Results: volume per atom, density and formation energy of crystals that contain carbon

This section reports the volume per atom, density and formation energy of 6 crystals that contain carbon. The values were calculated with VASP, using PBEsol. The mean atomic mass listed for each crystal is fixed by its formula rather than computed.

```
crystal,volume per atom (Å³),density (g/cm³),mean atomic mass (u),formation energy (eV/atom)
Ti5MoC6 (C2/m),9.90,5.7,33.9,-0.819
Nb3Si4Ge2C5 (Cm),12.30,5.8,42.6,0.019
IrCS4 (P2_1/c),17.58,5.2,55.4,0.054
Cr4MoAs4C (P3m1),12.83,8.0,61.6,-0.047
Zr2Hf5C7 (C2/m),12.36,11.1,82.8,-1.003
Hf3CN (R32),13.93,13.4,112.3,-1.185
```

The formation energies range from -1.185 eV/atom for Hf3CN to 0.054 eV/atom for IrCS4. The densities roughly run against the formation energies, with the lower densities found mostly among the crystals of higher formation energy. This does not hold for Nb3Si4Ge2C5 compared with Ti5MoC6. With a higher formation energy, 0.019 eV/atom versus -0.819 eV/atom, Nb3Si4Ge2C5 nonetheless has a higher density, 5.8 g/cm³ versus 5.7 g/cm³.